Results for crystals that contain mercury: elastic constant C12, elastic constant C11 and mean nearest-neighbour distance

The table lists elastic constant C12, elastic constant C11 and mean nearest-neighbour distance for 11 crystals that contain mercury, calculated with PET-OMat-S in UPET 0.3.1.

| crystal | C12 (GPa) | C11 (GPa) | mean nearest-neighbour distance (Å) |
|---|---|---|---|
| Hg6Mo (Fm-3m) | 61.86 | 102.1 | 3.0521 |
| Zn5HgSe2S4 (P3m1) | 44.75 | 96.4 | 2.3903 |
| Mg2Hg4Te3S3 (P3m1) | 32.98 | 60.0 | 2.6537 |
| MgHgSe2 (P-4m2) | 24.68 | 67.9 | 2.6412 |
| Hg5TeS4 (I-4m2) | 24.44 | 70.8 | 2.6349 |
| Zn5HgTeSe5 (P3m1) | 35.94 | 78.1 | 2.5166 |
| MnAl4HgSe8 (F-43m) | 54.45 | 81.6 | 2.5749 |
| Cd2HgTe2S (P3m1) | 27.48 | 59.6 | 2.7227 |
| Zn5Hg3Se8 (P3m1) | 36.49 | 74.5 | 2.5234 |
| Li3Hg (Fm-3m) | 23.77 | 27.1 | 2.8266 |
| Hg5Te4Se (R3m) | 21.55 | 54.8 | 2.8320 |

Of all entries, Hg6Mo has the highest elastic constant C12 at 61.86 GPa, while Hg5Te4Se has the lowest at 21.55 GPa. As a rule, though not without exceptions, a crystal with a higher elastic constant C12 also has a higher elastic constant C11. Mg2Hg4Te3S3 and Hg5TeS4 run against this: Mg2Hg4Te3S3 has the higher elastic constant C12 (32.98 GPa against 24.44 GPa), yet its elastic constant C11 is lower, 60.0 GPa against 70.8 GPa. Of the entries, 5 contain tellurium. Their elastic constant C12 averages 28.48 GPa, that of the others 41.00 GPa.